## Table of ionisation energy, minimum direct gap and electron affinity for films that contain gallium

This table holds calculated values of the ionisation energy, minimum direct gap and electron affinity for 12 films that contain gallium. All calculations used LDA and were run in GPAW. All structures were first relaxed with r2SCAN and then used as they were.

```
crystal            crystal structure    film  ionisation energy (eV)  minimum direct gap (eV)  electron affinity (eV)
Ga5As4P(100)                    Imm2   6.0 Å                   5.324                     0.54                    5.05
Al2GaAsP2(010)                  Imm2   5.9 Å                   5.634                     0.56                    5.26
GaIn2SbAs2(010)                 Imm2   6.4 Å                   4.695                     0.69                    4.43
Ga2InSbAs2(11-20)               P3m1   8.5 Å                   4.995                     0.82                    4.17
Ga3Sb2P(100)                    Imm2   8.3 Å                   5.003                     0.93                    4.20
Ga2InAsP2(010)                    Cm   8.0 Å                   5.402                     1.27                    4.24
AlGa2AsP2(11-20)                P3m1   7.9 Å                   5.551                     1.44                    4.40
Al3Ga2P5(010)                     Cm   7.7 Å                   5.782                     1.52                    4.50
GaBN2(11-20)                    P3m1   5.7 Å                   5.472                     1.90                    3.57
ScGaN2(11-20)                   P3m1   6.7 Å                   4.735                     2.00                    2.78
GaAlN2(11-20)                   P3m1   6.3 Å                   6.128                     2.26                    3.86
Al2GaB3N6(10-10)                P31m  12.8 Å                   5.267                     2.58                    2.69
```

- As a rule, the electron affinity tends to be smaller where the minimum direct gap is larger.
- Against the tendency, the electron affinity of Al3Ga2P5(010) is larger than that of Ga2InSbAs2(11-20) (4.50 eV against 4.17 eV), even though Al3Ga2P5(010) has the larger minimum direct gap (1.52 eV against 0.82 eV).
- Likewise, AlGa2AsP2(11-20) has a larger minimum direct gap than Ga3Sb2P(100), at 1.44 eV compared with 0.93 eV, and still its electron affinity is larger, with 4.40 eV for AlGa2AsP2(11-20) against 4.20 eV for Ga3Sb2P(100).
- If we take only the 4 crystals that contain nitrogen, the mean minimum direct gap is 2.19 eV, compared with 0.97 eV for the remaining ones.
- The largest minimum direct gap belongs to Al2GaB3N6(10-10), at 2.58 eV. The smallest belongs to Ga5As4P(100), at 0.54 eV.